We calculate the band gaps of 15 crystals that contain oxygen with RPBE, using GPAW, and collect the results in the table below. You start from structures that were already relaxed with PBEsol. Unlike the other columns, the mean atomic mass comes from the chemical formula, not from a calculation.

```
crystal	mean atomic mass (u)	band gap (eV)
HfO2 (rutile)	70.2	4.087
LaTaO4 (P-4m2)	64.0	2.095
RhIrO4 (Pmn2_1)	59.9	0.000
InIO3 (P6_3)	57.9	0.000
W3MoO12 (P4)	52.5	0.471
TaNbO5 (Pmn2_1)	50.6	2.149
Zr2HfNbO8 (P-4m2)	48.5	0.000
ZnSnO3 (R32)	46.4	1.276
BaYMn2O5 (P4/mmm)	46.2	0.000
Al5GaAg6O12 (P-31m)	43.5	1.521
Mg2HfTiO6 (R3)	37.1	3.910
GeFe2O4 (spinel)	35.5	0.000
Mg2ZnCuO4 (Pm)	30.2	0.000
SiGeO4 (Pc)	27.5	4.390
TiO2 (P6_222)	26.6	3.496
```

Knowing the band gap of a crystal here tells you little about its mean atomic mass.